Point defects in crystals that contain magnesium, calculated maximum atomic spin moment and maximum gap near the Fermi level

For 15 point defects in crystals that contain magnesium, the maximum atomic spin moment and maximum gap near the Fermi level were calculated at the PBE+D3(BJ) level in VASP. The results are tabulated below.

| crystal | crystal structure | defect | max. spin moment of an atom (μB) | max. gap near the Fermi level (eV) |
|---|---|---|---|---|
| Mg3Cl5F | P3m1 | F vacancy, cell of 35 atoms | 0.0 | 3.319 |
| Mg2BrCl3 | P3m1 | Cl vacancy (site 3 of 3), cell of 23 atoms | 0.0 | 2.221 |
| MgPbI4 | P-3m1 | I vacancy (next to 3 Pb), cell of 23 atoms | 0.1 | 1.351 |
| MgBr2 | CdI2 type | Mg vacancy, −0.5% biaxial strain in the (0001) plane, cell of 26 atoms | 0.2 | 4.271 |
| MgHgI4 | P2_1/m | I-on-Hg antisite, cell of 24 atoms | 0.2 | 1.260 |
| MgZnCl4 | P2/m | Zn vacancy, cell of 23 atoms | 0.3 | 4.321 |
| MgAl2SiO6 | P-3m1 | Mg vacancy, cell of 39 atoms | 0.3 | 0.941 |
| MgI2 | CdI2 type | S-doped, cell of 27 atoms | 0.4 | 3.250 |
| MgSiO3 | R3c | Si vacancy, cell of 39 atoms | 0.4 | 5.337 |
| MgCdI2Br2 | Pmm2 | Te-doped, cell of 24 atoms | 0.4 | 1.508 |
| MgCl2 | R-3m | 12.5% Se, +2% biaxial strain in the (0001) plane | 0.5 | 3.582 |
| Mg3H4O5 | P-3m1 | H vacancy (site 1 of 2), cell of 47 atoms | 0.5 | 3.965 |
| CaMgCl4 | C2/m | O-doped, cell of 36 atoms | 0.6 | 4.050 |
| MgZnH4O4 | C2/m | Cu-doped, cell of 40 atoms | 0.6 | 1.266 |
| MgZnO2 | Pmma | Mn-doped, cell of 32 atoms | 4.3 | 0.758 |

The largest maximum gap near the Fermi level in the table belonged to the Si vacancy in MgSiO3, at 5.337 eV, and the smallest to Mn-doped MgZnO2, at 0.758 eV. Sorting the entries by maximum gap near the Fermi level did not bring any order into the maximum atomic spin moment.